### Calculated density, formation energy and mean nearest-neighbour distance of crystals of two elements

This table collects calculated density, formation energy and mean nearest-neighbour distance for 7 crystals of two elements, obtained with PET-OMat-S in UPET. Unlike the other columns, the mean atomic mass is not calculated but taken from the formula.

\begin{tabular}{lrrrr}
\hline
crystal & density (g/cm³) & formation energy (eV/atom) & mean nearest-neighbour distance (Å) & mean atomic mass (u) \\
\hline
ScB2 (P6/mmm) & 3.663 & -0.829 & 2.0533 & 22.19 \\
VC (P6\_3/mmc) & 5.656 & -0.265 & 2.1012 & 31.48 \\
Fe3Ni (P4/mmm) & 8.125 & 0.030 & 2.4680 & 56.56 \\
Co7Ir (P-6m2) & 10.906 & 0.038 & 2.4712 & 75.59 \\
RuMo (C2) & 11.050 & 0.080 & 2.6494 & 98.51 \\
MnZn3 (P-6m2) & 7.274 & 0.046 & 2.6734 & 62.77 \\
La5Si3 (I4/mcm) & 5.788 & -0.601 & 3.0141 & 97.35 \\
\hline
\end{tabular}

Of all entries, RuMo has the highest formation energy (0.080 eV/atom) and ScB2 the lowest formation energy (-0.829 eV/atom). Most crystals with a higher density also show a higher formation energy. Compared with MnZn3, Fe3Ni goes against the tendency. Its density is higher (8.125 g/cm³ against 7.274 g/cm³), but its formation energy is lower (0.030 eV/atom against 0.046 eV/atom).